Mean nearest-neighbour distance, electron affinity and minimum direct gap of films with (001) faces

Listed below are mean nearest-neighbour distance, electron affinity and minimum direct gap of 10 films with (001) faces. All values were calculated with r2SCAN using VASP.

| crystal | crystal structure | film | mean nearest-neighbour distance (Å) | electron affinity (eV) | minimum direct gap (eV) |
|---|---|---|---|---|---|
| CdO(001) | rock salt | 9.4 Å | 2.36 | 4.8 | 1.5 |
| NaReO4(001) | I4_1/a | 11.5 Å | 1.87 | 4.6 | 3.8 |
| TiO2(001) | I4_1/amd | 4.8 Å | 1.92 | 4.2 | 2.5 |
| SiO2(001) | P4_12_12 | 8.9 Å | 1.58 | 4.0 | 4.4 |
| ScNbO4(001) | P2/c | 5.1 Å | 1.89 | 3.9 | 3.2 |
| GaAs(001) | Pa-3 | 3.5 Å | 2.40 | 3.8 | 2.2 |
| SiGeO4(001) | P2/c | 9.3 Å | 1.71 | 3.6 | 4.1 |
| CaMoO4(001) | I4_1/a | 5.7 Å | 1.86 | 3.6 | 4.0 |
| InAs(001) | Pa-3 | 3.7 Å | 2.59 | 3.6 | 2.1 |
| ZrTiO4(001) | P2_1 | 15.3 Å | 1.95 | 1.2 | 2.9 |

InAs(001) has the largest mean nearest-neighbour distance in the table, 2.59 Å. The smallest belongs to SiO2(001), with 1.58 Å. Mean nearest-neighbour distance and minimum direct gap tend to move in opposite directions in this table. An exception is GaAs(001). Its mean nearest-neighbour distance, 2.40 Å, is larger than that of CdO(001), 2.36 Å, but its minimum direct gap, 2.2 eV, is larger than the 1.5 eV of CdO(001).